This record gives calculated effective electron masses for 10 crystals that contain tin. The calculations were run in VASP 6.6.1 with r2SCAN. Before these calculations, all structures were relaxed with PBEsol. The mean atomic mass was not a result of the calculations. It followed from the chemical formula. It was not determined here whether each crystal could actually be produced. Some existed only as calculated structures.

```
crystal     structure  electron mass (mₑ)  mean atomic mass (u)
Sr2HfSnO6        P4/m                0.48                  56.8
SiGeSn2O8        Cmm2                0.26                  38.8
Hf2GeSnO8        Immm                0.36                  56.4
ZrSn2PbO6       Fm-3m                0.28                  63.2
TiSn3S8          R-3m                0.53                  55.0
HfSiGeSnO8         C2                0.71                  43.8
Sr2HfSnO6      P4/mmm                0.33                  56.8
BaZr2SnO6        Pmm2                0.80                  53.4
SiGe2SnO8        Pmmm                0.27                  35.0
ZrHfSn2O8        P422                0.47                  52.9
```

Across these crystals, the effective electron mass gave no useful indication of the mean atomic mass. The effective electron mass was largest for BaZr2SnO6 (0.80 mₑ) and smallest for SiGeSn2O8 (0.26 mₑ).